Fermi velocity and volume per atom of crystals that contain ruthenium

The table below lists Fermi velocity and volume per atom for 15 crystals that contain ruthenium, calculated with optB88-vdW in CP2K.

| crystal | structure | mean Fermi velocity (×10⁵ m/s) | volume per atom (Å³) |
|---|---|---|---|
| Al2RhRu | Heusler | 8.070 | 13.552 |
| IrRu | P-3m1 | 5.126 | 14.267 |
| RuMo | WC type | 5.004 | 14.919 |
| LuRu | CsCl type | 4.917 | 18.349 |
| Al2CoRu | Heusler | 4.846 | 12.654 |
| RuMo | P-3m1 | 4.287 | 15.073 |
| CuRu | WC type | 3.521 | 13.371 |
| RuWC | R3m | 3.307 | 11.853 |
| TiAlRuW | F-43m | 3.288 | 14.957 |
| NbRu | CsCl type | 3.094 | 15.974 |
| NiPtRu2 | P3m1 | 3.064 | 13.765 |
| VRu | CsCl type | 2.990 | 13.528 |
| AlRu2W | Heusler | 2.422 | 14.449 |
| AlRu2Mo | Heusler | 2.383 | 14.437 |
| NiCuRu | Imm2 | 1.981 | 12.447 |

Sorted by Fermi velocity, the volume per atom values are scattered without a clear pattern. The Fermi velocity of RuWC (3.307 ×10⁵ m/s) is close to that of TiAlRuW (3.288 ×10⁵ m/s). Their volume per atom values, 11.853 Å³ and 14.957 Å³, are not. The largest volume per atom in the table belongs to LuRu (18.349 Å³), the smallest to RuWC (11.853 Å³).